### Change in volume per atom and distance to the site's neighbours for a set of point defects in crystals that contain silicon

Calculations with r2SCAN+rVV10 in the unnamed code gave the change in volume per atom and distance to the site's neighbours of 8 point defects in crystals that contain silicon, which are listed here.

```
crystal   crystal structure                      defect  change in volume (%)  mean distance to neighbours (Å)
ZrNi2Si2             I4/mmm  Fe-doped, cell of 25 atoms                −0.126                           2.2444
SiBi4Te7              P-3m1                    6.25% Pb                −0.812                           3.1857
Co3IrSi4                 R3                    16.7% Ni                 0.488                           2.5647
CuSiO3                 Pmma  Fe-doped, cell of 40 atoms                 1.236                           1.9498
SiGe7                Pmn2_1  Sb-doped, cell of 32 atoms                 2.467                           2.6312
Ta2Si                I4/mcm  Ni-doped, cell of 24 atoms                −0.410                           2.5715
Si2Ge3Sn               P3m1                     12.5% B                −3.605                           2.1705
Si                  diamond  Br-doped, cell of 54 atoms                 0.759                           2.6887
```

No consistent relation between the change in volume per atom and the distance to the site's neighbours is apparent here. Of the crystals listed, SiBi4Te7 with 6.25% Pb has the largest distance to the site's neighbours (3.1857 Å) and Fe-doped CuSiO3 the smallest distance to the site's neighbours (1.9498 Å).